Using SevenNet at the SevenNet-0 level, we calculated the formation energy, mean nearest-neighbour distance and density of 6 crystals that contain manganese. The results are tabulated below.

| crystal | formation energy (eV/atom) | mean nearest-neighbour distance (Å) | density (g/cm³) |
|---|---|---|---|
| MgMnS2 (Cm) | -0.88 | 2.5918 | 3.3 |
| MnCoNi5Cu (Pmmm) | 0.03 | 2.4619 | 8.8 |
| MnCu4HgGe2Te8 (Amm2) | -0.15 | 2.6227 | 6.0 |
| MnFeSn4 (I422) | -0.02 | 2.7573 | 8.4 |
| Mn6AlSnC2 (P4/mmm) | -0.16 | 2.0767 | 7.3 |
| MnCr2Sb3 (P-3m1) | 0.00 | 2.7319 | 7.1 |

As a rule, though not in every case, the density is higher where the formation energy is higher. MnCu4HgGe2Te8 and Mn6AlSnC2 go against this tendency. MnCu4HgGe2Te8 has the higher formation energy (-0.15 eV/atom against -0.16 eV/atom), yet its density is lower (6.0 g/cm³ against 7.3 g/cm³). MnCoNi5Cu tops the table for density with 8.8 g/cm³, while MgMnS2 comes last with 3.3 g/cm³.